### Calculated volume per atom and density for crystals of space group Cmmm that contain oxygen

For 9 crystals of space group Cmmm that contain oxygen, the volume per atom and density were calculated with PBE using the unnamed plane-wave code, and the results are collected below. The column for the mean atomic mass is taken from the formula rather than from the calculations.

| crystal | volume per atom (Å³) | mean atomic mass (u) | density (g/cm³) |
|---|---|---|---|
| AlCd2O | 24.48 | 67 | 4.5 |
| SiGeO4 | 8.87 | 27 | 5.1 |
| LaHfO | 19.83 | 111 | 9.3 |
| GeSn3O8 | 11.84 | 46 | 6.5 |
| SrHf2O5 | 14.06 | 66 | 7.7 |
| SnBi2O | 23.02 | 138 | 10.0 |
| Sn2TeO2 | 23.91 | 79 | 5.5 |
| As3O2 | 17.54 | 51 | 4.9 |
| Cd3O | 22.95 | 88 | 6.4 |

- In general, where the mean atomic mass is higher, the volume per atom is larger too, with some exceptions.
- LaHfO does not fit this tendency. Its mean atomic mass is higher than that of AlCd2O (111 u against 67 u), yet its volume per atom is smaller (19.83 Å³ against 24.48 Å³).
- Take AlCd2O and SrHf2O5: their mean atomic mass hardly differs (67 u versus 66 u), yet their volume per atom is 24.48 Å³ and 14.06 Å³.
- The largest volume per atom belongs to AlCd2O, and the smallest to SiGeO4.